## Calculated volume per atom and degree of spin polarisation near the Fermi level for crystals that contain oxygen

Calculated values of the volume per atom and degree of spin polarisation near the Fermi level are reported for 7 crystals that contain oxygen. All calculations were performed with VASP at the PBEsol level.

```
crystal             volume per atom (Å³)  degree of spin polarisation (%)
La2NiRuO6 (P4/mmm)                 11.57                                5
HfRuSn2O6 (I4/m)                   12.58                               59
LaTi2FeO6 (I-42m)                  11.02                               60
CaZrFe2O6 (R32)                    10.22                               67
Ca2CuWO6 (Fm-3m)                   11.79                               92
Cu2SiGeO6 (R3)                      9.34                              100
MnMoB2O6 (R-3)                      9.52                              100
```

As a general tendency, crystals whose volume per atom is larger have a lower degree of spin polarisation near the Fermi level. An exception is provided by Ca2CuWO6 and LaTi2FeO6: Ca2CuWO6 has the larger volume per atom (11.79 Å³ against 11.02 Å³), yet its degree of spin polarisation near the Fermi level is higher (92 % against 60 %). Among the crystals listed, HfRuSn2O6 exhibits the largest volume per atom, at 12.58 Å³, while Cu2SiGeO6 exhibits the smallest, at 9.34 Å³.